Below you'll find the mean nearest-neighbour distance and density of 9 elemental crystals. Everything was calculated in SevenNet at the SevenNet-l3i5 level.

| crystal | structure | mean nearest-neighbour distance (Å) | density (g/cm³) |
|---|---|---|---|
| Cu | Cmcm | 2.47 | 8.502 |
| Rh | fcc | 2.72 | 12.000 |
| Pb | bcc | 3.47 | 10.737 |
| Rb | P1 | 4.99 | 1.487 |
| V | bcc | 2.60 | 6.285 |
| Hf | hcp | 3.14 | 13.193 |
| Bi | hcp | 3.53 | 11.022 |
| Sn | I4_1/amd | 3.07 | 6.950 |
| Al | R-3c | 2.79 | 2.663 |

Between density and mean nearest-neighbour distance there's no clear relation in this table.